### Formation energy, density and volume per atom computed for a set of crystals of space group Pnma that contain germanium

Computed values of the formation energy, density and volume per atom are given for 9 crystals of space group Pnma that contain germanium. We used PBEsol within GPAW. The mean atomic mass column requires no calculation. The formula alone determines it.

| crystal | formation energy (eV/atom) | density (g/cm³) | volume per atom (Å³) | mean atomic mass (u) |
|---|---|---|---|---|
| ZrGe | −0.9113 | 7.430 | 18.3 | 81.9 |
| PtGe | −0.5160 | 13.740 | 16.2 | 133.9 |
| Na3LiGe4 | −0.1901 | 3.281 | 23.2 | 45.8 |
| Ni2Ge | −0.3639 | 9.166 | 11.5 | 63.3 |
| TiGe | −0.6755 | 6.393 | 15.6 | 60.2 |
| MoGe2 | −0.2648 | 8.630 | 15.5 | 80.4 |
| IrGe | −0.3384 | 14.260 | 15.4 | 132.4 |
| RhGe | −0.5909 | 9.763 | 14.9 | 87.8 |
| SrInGe | −0.5047 | 5.818 | 26.2 | 91.7 |

A higher density usually goes with a smaller volume per atom in this set. PtGe and Ni2Ge form an exception. PtGe leads in density, with 13.740 g/cm³ against 9.166 g/cm³. Its volume per atom is larger nonetheless, with 16.2 Å³ against 11.5 Å³. Density is mean atomic mass over volume per atom. For PtGe, the volume per atom is larger than for Ni2Ge, but the mean atomic mass is also larger, 133.9 u against 63.3 u. The mass difference dominates. Hence PtGe is the denser crystal. At 26.2 Å³, SrInGe shows the largest volume per atom of the set. Ni2Ge shows the smallest, with 11.5 Å³.